A table of minimum direct gaps for crystals of space group Amm2

The table below collects the minimum direct gaps for 8 crystals of space group Amm2, computed with PBE in GPAW 26.7.0. These calculations start from structures relaxed earlier with another method, namely PBEsol. The mean atomic mass column isn't a calculated result, since it simply follows from the formula. So keep in mind that some of these crystals exist only on paper. Calculations of this kind cannot say whether all of them can be made.

| crystal | minimum direct gap (eV) | mean atomic mass (u) |
|---|---|---|
| Ga4AsP3 | 1.4 | 55.84 |
| YGa2In3N6 | 0.4 | 54.74 |
| Zn3CdS4 | 1.9 | 54.60 |
| Sr2ZrHfO6 | 3.9 | 54.09 |
| Sr2ScNbO6 | 1.7 | 40.91 |
| KLaTi2O6 | 2.2 | 36.97 |
| KYTi2O6 | 2.8 | 31.97 |
| KScTi2O6 | 3.1 | 27.58 |

If we look down the minimum direct gap column, Sr2ZrHfO6 has the largest minimum direct gap, 3.9 eV, while YGa2In3N6 has the smallest minimum direct gap, 0.4 eV. On the whole, mean atomic mass and minimum direct gap pull in opposite directions, in the sense that crystals whose mean atomic mass is higher mostly have a smaller minimum direct gap. Not every pair fits. With 54.09 u, Sr2ZrHfO6 has a higher mean atomic mass than KLaTi2O6 (36.97 u), and still its minimum direct gap of 3.9 eV is larger than that of KLaTi2O6, 2.2 eV.